PBEsol calculations with VASP were performed for 8 crystals that contain scandium, and the resulting mean nearest-neighbour distance and band gap are given in the table.

| crystal | structure | mean nearest-neighbour distance (Å) | band gap (eV) |
|---|---|---|---|
| Sc4HgPb | P-6m2 | 2.94 | 0.0 |
| Y3Sc2InAs6 | P3m1 | 2.79 | 0.0 |
| Sc2TlAs2P | P-6m2 | 2.58 | 0.0 |
| ScTiCo4 | F-43m | 2.48 | 0.0 |
| Sc4SeN3 | Pm-3m | 2.37 | 0.0 |
| La3YSc4O12 | Pm | 2.14 | 4.0 |
| Sc2TiN2O2 | P-6m2 | 2.06 | 0.4 |
| ScAlN2 | Pmn2_1 | 1.97 | 1.2 |

The mean nearest-neighbour distances range from 1.97 Å for ScAlN2 to 2.94 Å for Sc4HgPb. As a general tendency, crystals whose mean nearest-neighbour distance is larger have a smaller band gap. This tendency is not followed by La3YSc4O12 and Sc2TiN2O2. Although the mean nearest-neighbour distance of La3YSc4O12 is larger (2.14 Å against 2.06 Å), its band gap of 4.0 eV is larger than the 0.4 eV of Sc2TiN2O2.

It is not shown by such calculations that all of these crystals can be produced, and several are known only from theory.